### Crystals that contain titanium: mean nearest-neighbour distance and density

This section reports the mean nearest-neighbour distance and density of 9 crystals that contain titanium. The values were computed at the PET-OMAD-S+D3(BJ) level using UPET. The mean atomic mass requires no calculation of the crystal. It is fixed by the composition.

| crystal | structure | mean nearest-neighbour distance (Å) | mean atomic mass (u) | density (g/cm³) |
|---|---|---|---|---|
| Ba2HfTiO6 | P4/mmm | 2.153 | 60 | 7.50 |
| HfTiO4 | I4_1/amd | 1.837 | 48 | 6.80 |
| BaTiO3 | Amm2 | 2.069 | 47 | 6.24 |
| SrCaTiSnO6 | Pmmm | 2.102 | 39 | 5.34 |
| SrTiO3 | P4/mbm | 2.091 | 37 | 5.28 |
| NaLaTi2O6 | P4/mmm | 2.068 | 35 | 5.16 |
| SrCaTi2O6 | I-42m | 2.041 | 32 | 4.76 |
| MgTiN2 | R-3m | 2.085 | 25 | 4.41 |
| Ti3Si3N8 | P-6 | 1.780 | 24 | 3.40 |

The ranking by density reproduces the ranking by mean atomic mass for every crystal in the table.